Films with (001) faces that contain oxygen and their calculated surface energy and density of states near the Fermi level

We consider 12 films with (001) faces that contain oxygen. Their surface energy and density of states near the Fermi level were calculated at the r2SCAN level with VASP and are listed in the table.

| crystal | crystal structure | film | surface energy (J/m²) | DOS within 0.2 eV of the Fermi level (states/eV per atom) |
|---|---|---|---|---|
| AuO(001) | C2/c | 7.7 Å | 1.2 | 0.74 |
| Ti2AlO5(001) | Cmcm | 19.3 Å | 1.6 | 0.48 |
| LiFeO2(001) | I4_1/amd | 8.1 Å | 0.9 | 0.19 |
| TiRuO4(001) | P2_1/c | 4.9 Å | 1.4 | 0.33 |
| MoO2(001) | Fd-3m | 6.1 Å | 0.3 | 0.35 |
| Sr2CuO4(001) | I4/mmm | 12.2 Å | 0.6 | 0.41 |
| AlWO4(001) | P2_1/c | 10.0 Å | 1.4 | 0.41 |
| Sr2CrO4(001) | I4/mmm | 6.3 Å | 0.7 | 0.51 |
| CsO2(001) | I4/mmm | 14.3 Å | 0.1 | 2.39 |
| Sr2AlO4(001) | I4/mmm | 12.4 Å | 0.7 | 1.06 |
| Cd4HgO5(001) | I4/m | 4.7 Å | 0.7 | 0.15 |
| LiTiO2(001) | I4_1/amd | 4.2 Å | 1.0 | 0.32 |

The highest density of states near the Fermi level in the table belongs to CsO2(001) (2.39 states/eV per atom), and the lowest to Cd4HgO5(001) (0.15 states/eV per atom). Sorting the crystals by surface energy does not bring any clear order into their densities of states near the Fermi level.